The table holds 7 crystals of space group R3m. It lists their band gaps. GPAW was used to compute these with MS2. The geometry of each crystal was first relaxed with PBEsol. The mean atomic mass is not a calculated result. It follows from the formula.

```
crystal  band gap (eV)  mean atomic mass (u)
SiGe2Pb           0.00                 95.14
In2AsP            0.44                 83.88
Ga2AsP            1.51                 61.34
Al2AsP            1.73                 39.96
GaAlP2            1.92                 39.66
LiGaO2            1.15                 27.17
Si3C              0.00                 24.07
```

The series Al2AsP 1.73 eV, Ga2AsP 1.51 eV, In2AsP 0.44 eV replaces one element by the next in its group. Each step lowers the band gap. In this table, the band gap and the mean atomic mass show no clear relation. 4 crystals contain phosphorus. Their mean band gap is 1.40 eV. The mean for the others is 0.38 eV.